# Calculated substitution energy and distance to the site's neighbours for bismuth-doped crystals that contain germanium

The table lists substitution energy and distance to the site's neighbours for 9 bismuth-doped crystals that contain germanium. We compute every value with PBE, running GPAW.

| crystal | crystal structure | defect | substitution energy (eV) | mean distance to neighbours (Å) |
|---|---|---|---|---|
| GeSn | P3m1 | Bi-doped, cell of 24 atoms | 0.249 | 2.85 |
| Ge3TeSeS | Cm | Bi-doped, −1.5% biaxial strain in the (11-20) plane, cell of 24 atoms | 0.690 | 3.06 |
| Nb3Ge | Pm-3n | Bi-doped, cell of 32 atoms | 1.304 | 2.99 |
| Si7Ge3 | Cm | Bi-doped, cell of 30 atoms | 1.485 | 2.68 |
| SiGe | R3m | Bi-doped, cell of 42 atoms | 1.516 | 2.70 |
| TiPtGe | half-Heusler | Bi-doped, cell of 24 atoms | 1.927 | 2.72 |
| SiGeS4 | I-4 | Bi-doped, cell of 30 atoms | 2.516 | 2.61 |
| Co4SiGe3 | R3 | Bi-doped, cell of 32 atoms | 3.106 | 2.79 |
| Si2Ge3SnN8 | Pm | Bi-doped, cell of 28 atoms | 4.146 | 2.17 |

When the substitution energy goes up, the distance to the site's neighbours mostly goes down. Bi-doped Co4SiGe3 breaks this: its substitution energy is 3.106 eV against 1.485 eV for Bi-doped Si7Ge3, so it has the higher substitution energy, yet its distance to the site's neighbours of 2.79 Å is larger than the 2.68 Å of Bi-doped Si7Ge3.

The defects are neutral, and their energies are for atoms exchanged with the pure elements.